**Films that contain tin and their mean nearest-neighbour distance and surface energy**

The table below lists mean nearest-neighbour distance and surface energy for 11 films that contain tin, all calculated with SevenNet-0 in SevenNet 0.13.0.

```json
[
  {"crystal": "SnO2(0001)", "crystal structure": "P3_121", "film": "12.8 Å", "mean nearest-neighbour distance (Å)": 1.9769, "surface energy (J/m²)": 0.3},
  {"crystal": "Hf3SnO8(001)", "crystal structure": "Immm", "film": "6.8 Å", "mean nearest-neighbour distance (Å)": 2.0001, "surface energy (J/m²)": 0.9},
  {"crystal": "SnF2(001)", "crystal structure": "P4_12_12", "film": "10.6 Å", "mean nearest-neighbour distance (Å)": 2.1182, "surface energy (J/m²)": 0.1},
  {"crystal": "Ni3Sn2Sb2(001)", "crystal structure": "C2/m", "film": "10.4 Å", "mean nearest-neighbour distance (Å)": 2.5535, "surface energy (J/m²)": 0.5},
  {"crystal": "Ni2AuSn(110)", "crystal structure": "Heusler", "film": "4.3 Å", "mean nearest-neighbour distance (Å)": 2.5738, "surface energy (J/m²)": 1.0},
  {"crystal": "NiSnSb2(11-20)", "crystal structure": "R3m", "film": "6.3 Å", "mean nearest-neighbour distance (Å)": 2.6246, "surface energy (J/m²)": 0.2},
  {"crystal": "GeSn2Te2Se(010)", "crystal structure": "P2_1/m", "film": "6.5 Å", "mean nearest-neighbour distance (Å)": 2.7828, "surface energy (J/m²)": 0.2},
  {"crystal": "CuAg2Sn(100)", "crystal structure": "Pmn2_1", "film": "6.9 Å", "mean nearest-neighbour distance (Å)": 2.8127, "surface energy (J/m²)": 0.6},
  {"crystal": "SnPbSe2(100)", "crystal structure": "P4/nmm", "film": "4.3 Å", "mean nearest-neighbour distance (Å)": 2.8210, "surface energy (J/m²)": 0.1},
  {"crystal": "AuSn4(110)", "crystal structure": "Ccce", "film": "8.6 Å", "mean nearest-neighbour distance (Å)": 2.8384, "surface energy (J/m²)": 0.2},
  {"crystal": "Mg2Sn(110)", "crystal structure": "antifluorite", "film": "9.5 Å", "mean nearest-neighbour distance (Å)": 2.9236, "surface energy (J/m²)": 0.6}
]
```

Sorting the table by surface energy does not bring the mean nearest-neighbour distances into any clear order.